Crystals of space group Cc: band gaps

For 12 crystals of space group Cc, the band gaps were calculated with LDA, using GPAW 26.7.0. The results are given in the following table. The atomic positions and cell shapes were taken from an earlier relaxation with r2SCAN. The mean atomic mass required no calculation of the crystal and was obtained from the formula alone.

| crystal | mean atomic mass (u) | band gap (eV) |
|---|---|---|
| NaH3SO5 | 13.81 | 5.40 |
| SiGeO4 | 27.45 | 4.54 |
| Si5GeN8 | 23.22 | 4.25 |
| SnSiO4 | 35.13 | 2.92 |
| Na4SnO3 | 32.33 | 1.84 |
| Al2Se3 | 58.18 | 1.72 |
| GaInTeS2 | 75.25 | 1.50 |
| SnSeS | 76.58 | 1.34 |
| SbNO | 50.59 | 1.19 |
| AgHgAsS3 | 79.93 | 1.15 |
| Cu2SiSe3 | 65.35 | 0.20 |
| GaCuHg2Se3S | 100.43 | 0.00 |

Among these crystals, GaCuHg2Se3S had the smallest band gap (0.00 eV) and NaH3SO5 the largest (5.40 eV). Crystals with a larger band gap generally had a lower mean atomic mass. This did not hold for GaInTeS2 and SbNO. The band gap of GaInTeS2, 1.50 eV, exceeded that of SbNO, 1.19 eV, but the mean atomic mass of GaInTeS2 was higher, at 75.25 u against 50.59 u.